The table lists ionisation energy and electron affinity for 7 films with (110) faces that contain oxygen. All values are calculated with LDA in CP2K 2026.2. Prior structure relaxation: r2SCAN.

```
crystal     crystal structure    film  ionisation energy (eV)  electron affinity (eV)
BSbO4(110)           I4_1/amd   8.9 Å                    8.30                   6.858
LaVO4(110)           I4_1/amd   5.3 Å                    7.34                   4.133
Ag2O3(110)               Fdd2  16.2 Å                    6.63                   6.526
ZnO(110)          zinc blende   8.1 Å                    6.27                   5.055
ZrO2(110)            I4_1/amd   4.2 Å                    5.64                   2.984
MgO(110)            rock salt  19.3 Å                    4.92                   2.867
LaSO(110)                Cmce  10.7 Å                    3.72                   2.034
```

Crystals with a higher ionisation energy mostly have a larger electron affinity. For LaVO4(110) the ionisation energy is higher than for Ag2O3(110) (7.34 eV, 6.63 eV), but the electron affinity is smaller (4.133 eV, 6.526 eV). The largest electron affinity belongs to BSbO4(110) at 6.858 eV, the smallest electron affinity to LaSO(110) at 2.034 eV.